### Calculated density, bulk modulus, Young's modulus and longitudinal speed of sound for crystals of three elements

The table below lists the density, bulk modulus, Young's modulus and longitudinal speed of sound of 18 crystals of three elements, all calculated with PET-OMat-S in UPET 0.3.1.

```json
[
  {"crystal": "TiWO5", "structure": "Pmc2_1", "density (g/cm³)": 4.402, "bulk modulus (GPa)": 20.15, "Young's modulus (GPa)": 29, "longitudinal speed of sound (km/s)": 2.83},
  {"crystal": "Ge2Sn3Pb", "structure": "P3m1", "density (g/cm³)": 5.835, "bulk modulus (GPa)": 36.24, "Young's modulus (GPa)": 42, "longitudinal speed of sound (km/s)": 3.15},
  {"crystal": "Ge2Pb5C3", "structure": "Imm2", "density (g/cm³)": 8.368, "bulk modulus (GPa)": 53.66, "Young's modulus (GPa)": 66, "longitudinal speed of sound (km/s)": 3.24},
  {"crystal": "Zn3Hg2S5", "structure": "R3m", "density (g/cm³)": 5.530, "bulk modulus (GPa)": 58.42, "Young's modulus (GPa)": 62, "longitudinal speed of sound (km/s)": 4.03},
  {"crystal": "CdRhGe3", "structure": "I4mm", "density (g/cm³)": 7.488, "bulk modulus (GPa)": 78.17, "Young's modulus (GPa)": 41, "longitudinal speed of sound (km/s)": 3.61},
  {"crystal": "VAu4O4", "structure": "I-42m", "density (g/cm³)": 10.535, "bulk modulus (GPa)": 92.91, "Young's modulus (GPa)": 60, "longitudinal speed of sound (km/s)": 3.40},
  {"crystal": "Al2NiRh", "structure": "P4/mmm", "density (g/cm³)": 6.984, "bulk modulus (GPa)": 172.34, "Young's modulus (GPa)": 193, "longitudinal speed of sound (km/s)": 6.22},
  {"crystal": "Ti3NbMn4", "structure": "C2/m", "density (g/cm³)": 6.977, "bulk modulus (GPa)": 172.88, "Young's modulus (GPa)": 172, "longitudinal speed of sound (km/s)": 6.09},
  {"crystal": "Fe2CoNi5", "structure": "Pmmm", "density (g/cm³)": 8.758, "bulk modulus (GPa)": 174.72, "Young's modulus (GPa)": 242, "longitudinal speed of sound (km/s)": 5.87},
  {"crystal": "Co3Ni2Cu3", "structure": "Pmm2", "density (g/cm³)": 9.017, "bulk modulus (GPa)": 179.40, "Young's modulus (GPa)": 188, "longitudinal speed of sound (km/s)": 5.51},
  {"crystal": "Ni5PdC2", "structure": "C2", "density (g/cm³)": 8.425, "bulk modulus (GPa)": 186.20, "Young's modulus (GPa)": 157, "longitudinal speed of sound (km/s)": 5.59},
  {"crystal": "MnFe3Co2", "structure": "P-3m1", "density (g/cm³)": 8.393, "bulk modulus (GPa)": 204.90, "Young's modulus (GPa)": 237, "longitudinal speed of sound (km/s)": 6.23},
  {"crystal": "Ni7RuSi4", "structure": "P-3m1", "density (g/cm³)": 7.694, "bulk modulus (GPa)": 211.63, "Young's modulus (GPa)": 175, "longitudinal speed of sound (km/s)": 6.22},
  {"crystal": "Zr3VC4", "structure": "Pm-3m", "density (g/cm³)": 6.380, "bulk modulus (GPa)": 225.61, "Young's modulus (GPa)": 392, "longitudinal speed of sound (km/s)": 8.32},
  {"crystal": "ZrTi5N6", "structure": "P-3m1", "density (g/cm³)": 5.718, "bulk modulus (GPa)": 265.35, "Young's modulus (GPa)": 378, "longitudinal speed of sound (km/s)": 9.02},
  {"crystal": "Ti2NbN3", "structure": "I4/mmm", "density (g/cm³)": 6.288, "bulk modulus (GPa)": 272.94, "Young's modulus (GPa)": 346, "longitudinal speed of sound (km/s)": 8.48},
  {"crystal": "GaIrRe6", "structure": "P4/mmm", "density (g/cm³)": 19.176, "bulk modulus (GPa)": 290.86, "Young's modulus (GPa)": 189, "longitudinal speed of sound (km/s)": 4.46},
  {"crystal": "Ta3MoC4", "structure": "Pm-3m", "density (g/cm³)": 12.928, "bulk modulus (GPa)": 325.05, "Young's modulus (GPa)": 458, "longitudinal speed of sound (km/s)": 6.62}
]
```

Looking down the columns, crystals with a higher Young's modulus usually also show a higher longitudinal speed of sound. For GaIrRe6 and Ti3NbMn4, the Young's modulus is 189 GPa and 172 GPa, and the longitudinal speed of sound is 4.46 km/s and 6.09 km/s. Here the crystal with the higher Young's modulus has the lower longitudinal speed of sound, against the tendency. Among the 3 crystals that contain germanium, the mean Young's modulus is 50 GPa. The remaining crystals give 219 GPa.